Below are calculated values for 10 crystals that contain gallium. The table gives the mean nearest-neighbour distance and formation energy, computed with PBE in SIESTA. The mean atomic mass column is not computed. It is fixed by the chemical formula.

| crystal | mean atomic mass (u) | mean nearest-neighbour distance (Å) | formation energy (eV/atom) |
|---|---|---|---|
| Ga7Mo (Fm-3m) | 73.0 | 2.882 | 0.1111 |
| Hf4ZnAlGa5Ag (P-1) | 105.2 | 2.766 | −0.3334 |
| Al2Ga5As5P2 (R3m) | 59.9 | 2.458 | −0.4184 |
| Ga4SbP3 (Cm) | 61.7 | 2.426 | −0.3120 |
| Ga2Cd3O6 (R3m) | 52.1 | 2.099 | −1.3983 |
| GaInN2 (P3m1) | 53.1 | 2.027 | −0.2301 |
| Zn3GaInO6 (R3m) | 43.3 | 2.003 | −1.4063 |
| Al2Ga4PN5 (P3m1) | 36.2 | 1.986 | −0.7109 |
| Ga3InO6 (Cm) | 42.0 | 1.923 | −1.7471 |
| Al3GaO6 (Cm) | 24.7 | 1.837 | −2.7294 |

Ga7Mo has the largest mean nearest-neighbour distance in the table, 2.882 Å. Al3GaO6 has the smallest, 1.837 Å. As a tendency, the mean atomic mass is higher in crystals whose mean nearest-neighbour distance is larger. Ga7Mo and Hf4ZnAlGa5Ag break the tendency. With 2.882 Å, Ga7Mo has a larger mean nearest-neighbour distance than Hf4ZnAlGa5Ag, which has 2.766 Å. Yet the mean atomic mass of Ga7Mo, 73.0 u, is lower than that of Hf4ZnAlGa5Ag, 105.2 u.